I've put the minimum direct gap, effective electron mass and effective hole mass of 12 crystals that contain sulfur into the table below. The figures come from TPSS calculations run in Quantum ESPRESSO. Bear in mind that the structures were relaxed with a different method, r2SCAN, before these runs.

| crystal | minimum direct gap (eV) | electron mass (mₑ) | hole mass (mₑ) |
|---|---|---|---|
| ZnHgS2 (P6_3mc) | 0.6 | 0.1 | 0.23 |
| ZnCd2HgS4 (P3m1) | 0.8 | 0.1 | 0.31 |
| HfSiS4 (I4_1/amd) | 2.1 | 0.4 | 0.98 |
| SrS (rock salt) | 3.1 | 0.4 | 0.54 |
| KTaS3 (R3m) | 1.8 | 0.5 | 0.68 |
| K2S3 (Cmc2_1) | 1.6 | 0.6 | 2.85 |
| CaS2 (I4/mmm) | 1.8 | 0.6 | 0.77 |
| Rb2S3 (Cmc2_1) | 1.7 | 0.6 | 3.31 |
| Cs2S3 (Cmc2_1) | 1.7 | 0.7 | 3.78 |
| BaMoS4 (I4_1/a) | 1.3 | 1.2 | 1.27 |
| Li5PS4Cl2 (Amm2) | 3.1 | 1.2 | 1.45 |
| K2LiVS4 (Fddd) | 1.7 | 1.8 | 2.00 |

If you compare two crystals, the one with the larger effective electron mass usually has the larger effective hole mass as well. Take BaMoS4 and Rb2S3, which do not fit: the effective electron mass of BaMoS4 is larger (1.2 mₑ, against 0.6 mₑ for Rb2S3), whilst its effective hole mass is smaller (1.27 mₑ, against 3.31 mₑ). Down the group, the effective hole mass climbs step by step: K2S3 2.85 mₑ, Rb2S3 3.31 mₑ, Cs2S3 3.78 mₑ. Of all the crystals here, Cs2S3 has the largest effective hole mass (3.78 mₑ) and ZnHgS2 the smallest (0.23 mₑ). Whether all of these crystals can be made is not something calculations like these can settle. Some of them exist only on paper.